**Calculated work function and density of states near the Fermi level of films with (100) faces**

This table lists the work function and density of states near the Fermi level of 16 films with (100) faces, calculated with PBEsol in CP2K. All geometries were relaxed with r2SCAN first, and the values here were calculated on those.

| crystal | crystal structure | film | work function (eV) | DOS within 0.2 eV of the Fermi level (states/eV per atom) |
|---|---|---|---|---|
| NiPdSiGe(100) | Pmn2_1 | 6.7 Å | 4.65 | 0.419 |
| TiWO4(100) | Pmn2_1 | 8.5 Å | 3.55 | 0.379 |
| Au4IN(100) | I-4m2 | 14.4 Å | 4.55 | 0.183 |
| LaMg2Zn2(100) | I4/mmm | 8.6 Å | 3.26 | 0.803 |
| LuNi2B2C(100) | I4/mmm | 3.4 Å | 4.50 | 0.587 |
| BaMgAgGe2(100) | I-4m2 | 6.8 Å | 3.67 | 0.503 |
| LaScGe(100) | I4/mmm | 4.3 Å | 2.69 | 1.184 |
| MgPd2Pt5(100) | I4/mmm | 7.8 Å | 5.26 | 1.197 |
| YNi2B2C(100) | I4/mmm | 3.5 Å | 4.41 | 0.564 |
| Ba2CuO3(100) | Immm | 9.4 Å | 2.56 | 0.247 |
| NbAl5Ni2(100) | I4/mmm | 7.9 Å | 4.42 | 0.359 |
| Zr2Sb(100) | I4/mmm | 4.1 Å | 3.72 | 1.243 |
| RuB2(100) | Pmmn | 5.7 Å | 5.18 | 0.368 |
| CoPtSiGe(100) | Pmn2_1 | 3.5 Å | 4.70 | 0.653 |
| HfCoNiSi2(100) | P4/nmm | 3.7 Å | 4.77 | 0.738 |
| Hf2TaSi2(100) | P4/mbm | 13.6 Å | 4.12 | 0.709 |

Sorting by work function doesn't bring the density of states near the Fermi level into any clear order here. BaMgAgGe2(100) and Zr2Sb(100) have nearly the same work function (3.67 eV and 3.72 eV), but clearly different values of density of states near the Fermi level: 0.503 states/eV per atom and 1.243 states/eV per atom.